**Crystals that contain lanthanum: computed band gaps on the k-point mesh**

Using VASP 6.6.1 with r2SCAN, the band gaps on the k-point mesh were calculated for 12 crystals that contain lanthanum, and the table below gives the values. Before these calculations, all structures were relaxed with PBE+U. Zero stands for any gap under 0.1 eV. Unlike the other columns, the mean atomic mass is not calculated but follows directly from the formula.

| crystal | structure | mean atomic mass (u) | gap on the k-point mesh (eV) |
|---|---|---|---|
| LaNi3B4O12 | R32 | 27.5 | 0.00 |
| Sr2LaCr3O8 | P4/mmm | 42.7 | 0.00 |
| LaV4Ag3O12 | C2/m | 42.9 | 0.00 |
| La3CrSnO8 | Cmcm | 55.0 | 0.22 |
| LaCo3Rh4O12 | Im-3 | 46.0 | 0.38 |
| La2Mn2O7 | Cmc2_1 | 45.4 | 0.47 |
| La2VMnO6 | P2_1/c | 48.0 | 0.48 |
| La3MnSnO8 | Cmcm | 55.3 | 0.92 |
| La2Ti3CoO10 | I-4m2 | 40.0 | 1.17 |
| La4CoO7 | C2/m | 60.5 | 1.45 |
| LaFe3B4O12 | C2 | 27.1 | 1.65 |
| La3HfFe5O14 | P321 | 47.8 | 1.97 |

As far as this table shows, the mean atomic mass cannot be told from the band gap on the k-point mesh.